# On the band gaps of crystals that contain selenium

Using VASP with HSEsol, we computed band gaps for 8 crystals that contain selenium. The values follow. Relaxation of the structures was done earlier with PBEsol. The mean atomic mass is not a calculated result but follows from the formula.

\begin{tabular}{lrr}
\hline
crystal & mean atomic mass (u) & band gap (eV) \\
\hline
HgSe (P6\_3mc) & 139.8 & 0.0 \\
Cd5TeSe2S2 (I-4m2) & 91.2 & 1.3 \\
GaAgSe2 (Cm) & 83.9 & 0.0 \\
LaCuSeO (P4/nmm) & 74.4 & 2.7 \\
Sn4Se3S5 (Cm) & 72.7 & 1.2 \\
TiSe (NiAs type) & 63.4 & 0.0 \\
Ge4Se3S5 (Cm) & 57.3 & 0.0 \\
FeSeS (Pmn2\_1) & 55.6 & 1.7 \\
\hline
\end{tabular}

No clear link between the band gap and the mean atomic mass appears here.